Below are PBE results for 12 films that contain silicon. The calculations were run in VASP and give the density of states near the Fermi level and mean nearest-neighbour distance of each crystal.

```
crystal,crystal structure,film,DOS within 0.2 eV of the Fermi level (states/eV per atom),mean nearest-neighbour distance (Å)
NiSi(010),Pnma,5.1 Å,0.42,2.2689
CoNiSi2(001),P2_1,4.5 Å,0.56,2.2900
CoNiSiGe(100),P2_1,9.2 Å,0.63,2.3034
NiPtSi2(100),Pmn2_1,7.0 Å,0.44,2.3222
Co2NiSiGe(11-20),P-6m2,5.7 Å,1.22,2.3376
PdPtSi2(010),P2_1/m,3.6 Å,0.61,2.4316
NbW2Si6(100),C2/m,4.0 Å,0.94,2.4372
TiTaSi4(110),F222,6.3 Å,0.66,2.4543
Pd4Si3Ge(100),–,"11 Å, Ge at the surface",0.47,2.4674
NbSi2(0001),P6_222,6.6 Å,0.93,2.5937
Ta3Si4Ge2(001),C2,20.0 Å,0.56,2.6023
HfSi(11-20),NiAs type,13.1 Å,0.39,2.6690
```

Mean nearest-neighbour distance and density of states near the Fermi level show no clear relation in this table.